For 14 crystals that contain lead, mean nearest-neighbour distance, formation energy and density were calculated with PBEsol in SIESTA and are given in the table. Unlike the other columns, the mean atomic mass followed directly from the formula.

| crystal | structure | mean nearest-neighbour distance (Å) | formation energy (eV/atom) | mean atomic mass (u) | density (g/cm³) |
|---|---|---|---|---|---|
| Cs2CuPbBr6 | Fm-3m | 2.873 | -1.34 | 102 | 5.128 |
| ZnPbS2 | P-4m2 | 2.493 | -0.44 | 84 | 5.279 |
| Sn4PbS5 | I4/mmm | 2.866 | -0.62 | 84 | 5.718 |
| MoPbO4 | I4_1/a | 1.925 | -1.91 | 61 | 6.834 |
| SrCu4PbO4 | I-4m2 | 1.963 | -1.05 | 61 | 7.042 |
| Ge4SnPb4C | R3m | 2.598 | 0.57 | 125 | 7.141 |
| SnPb3Te4 | Pm-3m | 3.214 | -0.37 | 156 | 7.816 |
| SrCuPbO4 | I4mm | 2.073 | -1.53 | 60 | 7.856 |
| TiSnPb2O6 | Pmm2 | 2.061 | -1.95 | 68 | 8.417 |
| PbSbO3 | Fm-3m | 2.229 | -1.23 | 75 | 8.462 |
| GePb3C2 | C222_1 | 2.402 | 1.20 | 120 | 8.690 |
| Ca3Hf3Pb2C2 | P-4m2 | 2.498 | -0.32 | 109 | 8.825 |
| ZnPb | WC type | 2.996 | 0.32 | 136 | 9.468 |
| TaAlPb2O6 | P4/mmm | 2.091 | -2.37 | 72 | 9.768 |

A tendency showed between formation energy and mean atomic mass: the two mostly rose together. The comparison of SrCuPbO4 with TaAlPb2O6 ran the other way. With -1.53 eV/atom against -2.37 eV/atom, SrCuPbO4 had the higher formation energy, yet its mean atomic mass of 60 u was lower than the 72 u of TaAlPb2O6. Crystals that contain carbon, 3 in all, averaged 0.48 eV/atom in formation energy, against -1.14 eV/atom for the remaining ones. In formation energy, the table spanned -2.37 eV/atom (TaAlPb2O6) to 1.20 eV/atom (GePb3C2).